## Young's modulus, density and maximum zone-centre phonon frequency without LO shift computed for crystals that contain oxygen

The table lists Young's modulus, density and maximum zone-centre phonon frequency without LO shift for 10 crystals that contain oxygen, calculated with PET-OMat-S in UPET 0.3.1.

| crystal | structure | Young's modulus (GPa) | density (g/cm³) | max. phonon at Γ, no LO shift (cm⁻¹) |
|---|---|---|---|---|
| KV2SbO8 | R-3 | 51.09 | 3.21 | 995.2 |
| VBO3 | R-3c | 207.77 | 3.88 | 1181.8 |
| BaMoB2O6 | R-3 | 79.04 | 4.41 | 1166.4 |
| Nb2NiSnO8 | C2/m | 109.25 | 4.78 | 900.1 |
| CrWO6 | P2_1 | 127.40 | 5.12 | 1022.2 |
| Zn2CdCuO4 | Amm2 | 53.57 | 5.49 | 545.2 |
| Ta2O5 | C2/m | 68.81 | 5.63 | 972.8 |
| Zr2HfSiO8 | I-42m | 134.69 | 6.59 | 816.2 |
| NbTeO | Pmn2_1 | 89.38 | 7.06 | 458.1 |
| AlFeBi2O6 | R-3 | 182.82 | 8.28 | 662.1 |

Density ranges from 3.21 g/cm³ for KV2SbO8 to 8.28 g/cm³ for AlFeBi2O6. Crystals with a higher maximum zone-centre phonon frequency without LO shift mostly have a lower density. The tendency does not hold for BaMoB2O6 compared with KV2SbO8. Although the maximum zone-centre phonon frequency without LO shift of BaMoB2O6 is higher (1166.4 cm⁻¹ against 995.2 cm⁻¹), its density, 4.41 g/cm³, is higher than the 3.21 g/cm³ of KV2SbO8.